Crystals that contain tantalum: calculated density of states near the Fermi level and mean nearest-neighbour distance

For 17 crystals that contain tantalum, the density of states near the Fermi level and mean nearest-neighbour distance were calculated with PBEsol, using VASP 6.6.1. The results are given in the following table. The calculations gave no indication of whether every crystal considered could be synthesized. Some were known only as hypothetical structures.

```
crystal     structure  DOS within 0.2 eV of the Fermi level (states/eV per atom)  mean nearest-neighbour distance (Å)
Ta2AgRu        I4/mmm                                                      0.715                                 2.82
Ta2PtRu        I4/mmm                                                      0.662                                 2.79
TaW            P2_1/m                                                      0.738                                 2.75
TaNbIr6         P-6m2                                                      0.366                                 2.72
TiTaAl6          C2/m                                                      0.311                                 2.69
TaWSi2Ge2        P4mm                                                      0.240                                 2.66
TaCuTe3          Amm2                                                      0.603                                 2.65
ZrHfTa2Si4       Pmmm                                                      0.452                                 2.62
TaNiSi2        P4/mmm                                                      0.622                                 2.61
TaAl2W3Mo2         C2                                                      0.301                                 2.56
TaWMo2As6          Cm                                                      0.451                                 2.53
TaVMoP3           P-6                                                      0.474                                 2.42
Ta2AlC       P6_3/mmc                                                      0.340                                 2.34
TaVSiC            R3m                                                      0.893                                 2.21
TiTa2N3          Amm2                                                      0.494                                 2.18
TiTaNbC3         Imm2                                                      0.316                                 2.18
Ta2WB6           R-3m                                                      0.377                                 1.96
```

The density of states near the Fermi level did not follow the mean nearest-neighbour distance in any recognizable way among these crystals. The 3 crystals that contain aluminium had a mean density of states near the Fermi level of 0.317 states/eV per atom, against 0.529 states/eV per atom for the others.